Calculated electron affinity, ionisation energy, band gap and surface energy of films with (110) faces that contain oxygen

Using VASP 6.6.1 at the PBE level, we have calculated the electron affinity, ionisation energy, band gap and surface energy of 20 films with (110) faces that contain oxygen. The results are collected in the table below.

\begin{tabular}{lrrrrrr}
\hline
crystal & crystal structure & film & electron affinity (eV) & ionisation energy (eV) & band gap (eV) & surface energy (J/m²) \\
\hline
BaSrO2(110) & P4/mmm & 8.2 Å & 1.20 & 3.0 & 1.8 & 0.35 \\
CaO(110) & rock salt & 8.6 Å & 1.55 & 3.5 & 2.0 & 1.50 \\
LaSO(110) & Cmce & 8.2 Å & 1.84 & 3.8 & 1.9 & 0.81 \\
LiCuO(110) & I4/mmm & 6.0 Å & 2.30 & 4.0 & 1.7 & 0.31 \\
MgZnO2(110) & P4/mmm & 8.6 Å & 3.43 & 4.6 & 1.2 & 0.72 \\
Mg3Zn2O5(110) & I4/mmm & 6.4 Å & 2.98 & 5.1 & 2.1 & 0.76 \\
CdPdO2(110) & Pmna & 3.5 Å & 4.84 & 5.5 & 0.6 & 0.79 \\
MgO(110) & zinc blende & 16.3 Å & 2.66 & 5.5 & 2.9 & 1.32 \\
MgZnCd2S2O2(110) & Amm2 & 7.0 Å & 4.16 & 5.6 & 1.5 & 0.65 \\
AlHO2(110) & Pnma & 6.9 Å & 2.80 & 5.9 & 3.1 & 2.03 \\
ZnO(110) & zinc blende & 8.2 Å & 4.70 & 5.9 & 1.2 & 0.89 \\
LiBO2(110) & I-42d & 4.5 Å & 1.10 & 6.1 & 5.0 & 0.68 \\
Zn3SO2(110) & Cmc2\_1 & 5.2 Å & 4.28 & 6.3 & 2.0 & 0.52 \\
VCrO4(110) & Cmcm & 4.6 Å & 6.16 & 6.7 & 0.5 & 0.44 \\
TaAlO4(110) & C2/m & 10.9 Å & 3.21 & 7.0 & 3.8 & 0.86 \\
Cu2P2O7(110) & C2/m & 5.2 Å & 6.74 & 7.0 & 0.3 & 0.32 \\
Ga2O3(110) & C2/m & 6.0 Å & 4.99 & 7.2 & 2.2 & 1.01 \\
TiO2(110) & rutile & 13.1 Å & 5.29 & 7.4 & 2.1 & 0.34 \\
TaBiO4(110) & I4\_1/amd & 5.3 Å & 4.36 & 7.5 & 3.1 & 0.49 \\
NbBO4(110) & I4\_1/amd & 8.9 Å & 5.20 & 7.9 & 2.7 & 1.18 \\
\hline
\end{tabular}

On the whole, the data show a positive tendency, with a higher ionisation energy mostly found alongside a larger electron affinity. MgZnO2(110) and LiBO2(110) run counter to this tendency. The electron affinity of MgZnO2(110) (3.43 eV) exceeds that of LiBO2(110) (1.10 eV), whereas the ionisation energy of MgZnO2(110) (4.6 eV) is lower than that of LiBO2(110) (6.1 eV). Cu2P2O7(110) shows the largest electron affinity of the set (6.74 eV). At the other end lies LiBO2(110), with 1.10 eV.